A table of longitudinal speed of sound and Young's modulus for elemental crystals

The table below lists the longitudinal speed of sound and Young's modulus of 6 elemental crystals, all calculated with AM05 in SIESTA.

| crystal | longitudinal speed of sound (km/s) | Young's modulus (GPa) |
|---|---|---|
| Te (P3_221) | 3.019 | 50.3 |
| Sn (diamond) | 3.577 | 57.7 |
| Ti (hcp) | 6.101 | 112.6 |
| Si (Cmcm) | 8.226 | 119.2 |
| Ge (diamond) | 5.181 | 121.3 |
| C (diamond) | 17.862 | 1111.5 |

As a general pattern, the Young's modulus tends to be higher where the longitudinal speed of sound is higher. Some crystals may not follow it. Not every pair follows it. Compare Ti and Ge: the longitudinal speed of sound of Ti is 6.101 km/s, that of Ge is 5.181 km/s, but for the Young's modulus we find 112.6 GPa for Ti and 121.3 GPa for Ge, so the Young's modulus of Ti is lower.